Calculated lattice parameter a and band gap of crystals of space group F-43m that contain silicon

I calculated the lattice parameter a and band gap of 10 crystals of space group F-43m that contain silicon with PBE, using SIESTA 5.4.2, and the values are collected below. The band gaps here come from PBE, which usually gives values smaller than measured ones.

```
crystal    a (Å)  band gap (eV)
ZrSiO4      8.31            5.2
Mg4SiGeO8   8.29            3.4
TiSiO4      7.97            4.0
NaLiSiH6    7.12            1.4
SiCO4       6.91            5.8
MnCoIrSi    5.87            0.0
MnCoRuSi    5.80            0.0
ZnFeCoSi    5.79            0.0
MnCoNiSi    5.68            0.0
Mn2NiSi     5.68            0.0
```

In general, where the lattice parameter a is larger, the band gap tends to be larger too. Compared with SiCO4, Mg4SiGeO8 has a larger lattice parameter a (8.29 Å against 6.91 Å) and still a band gap that is smaller (3.4 eV against 5.8 eV). The 4 crystals that contain oxygen have a mean lattice parameter a of 7.87 Å, the others one of 5.99 Å.